**Calculated maximum atomic spin moments of crystals of the CsCl type**

I calculated the maximum atomic spin moments of 11 crystals of the CsCl type with r2SCAN, using GPAW, and put the results in the table below. The crystal structures come from a prior PBEsol relaxation. The average atomic mass is fixed by the formula, so it doesn't depend on the calculations.

<table>
<tr><th>crystal</th><th>mean atomic mass (u)</th><th>max. spin moment of an atom (μB)</th></tr>
<tr><td>FeCo</td><td>57.39</td><td>3.04</td></tr>
<tr><td>FePt</td><td>125.46</td><td>3.19</td></tr>
<tr><td>MnPt</td><td>125.01</td><td>3.98</td></tr>
<tr><td>NbFe</td><td>74.38</td><td>1.66</td></tr>
<tr><td>CoPt</td><td>127.01</td><td>2.14</td></tr>
<tr><td>MnNi</td><td>56.82</td><td>3.66</td></tr>
<tr><td>TiCo</td><td>53.40</td><td>1.29</td></tr>
<tr><td>HfCo</td><td>118.71</td><td>1.31</td></tr>
<tr><td>FeNi</td><td>57.27</td><td>3.04</td></tr>
<tr><td>NiCu</td><td>61.12</td><td>0.27</td></tr>
<tr><td>FePd</td><td>81.13</td><td>3.23</td></tr>
</table>

I get the largest maximum atomic spin moment for MnPt, 3.98 μB, and the smallest maximum atomic spin moment for NiCu, 0.27 μB. I can't see any clear relation between the maximum atomic spin moment and the mean atomic mass in this table.